## Ionisation energy, band gap and electron affinity of films with (010) faces

For 8 films with (010) faces, the table reports the ionisation energy, band gap and electron affinity. These are calculated values: VASP was used with r2SCAN throughout. The geometries were not relaxed with the method used for the values here, but with PBEsol.

| crystal | crystal structure | film | ionisation energy (eV) | band gap (eV) | electron affinity (eV) |
|---|---|---|---|---|---|
| SiGeO4(010) | Pmn2_1 | 17.3 Å | 8.808 | 3.774 | 5.0 |
| SnS(010) | Pnma | 8.0 Å | 5.302 | 1.328 | 4.0 |
| Ga2HgSe2(010) | C2/m | 7.5 Å | 4.751 | 0.876 | 3.9 |
| Ge5Te4S(010) | Cm | 4.1 Å | 4.651 | 0.693 | 4.0 |
| Ga2AsP(010) | Cm | 5.9 Å | 5.698 | 1.177 | 4.5 |
| TiO2(010) | Pbca | 13.8 Å | 8.159 | 2.685 | 5.5 |
| Sb4Te5Se(010) | Cm | 4.2 Å | 5.019 | 1.526 | 3.5 |
| In3SbAsP(010) | Imm2 | 6.5 Å | 4.862 | 0.345 | 4.5 |

In most cases, a crystal whose ionisation energy is higher also has an electron affinity that is larger, although there are exceptions. Compare Sb4Te5Se(010) with Ge5Te4S(010). Although Sb4Te5Se(010) has the higher ionisation energy (5.019 eV, against 4.651 eV for Ge5Te4S(010)), its electron affinity of 3.5 eV is smaller than the 4.0 eV of Ge5Te4S(010). The electron affinity ranges from 3.5 eV for Sb4Te5Se(010) to 5.5 eV for TiO2(010).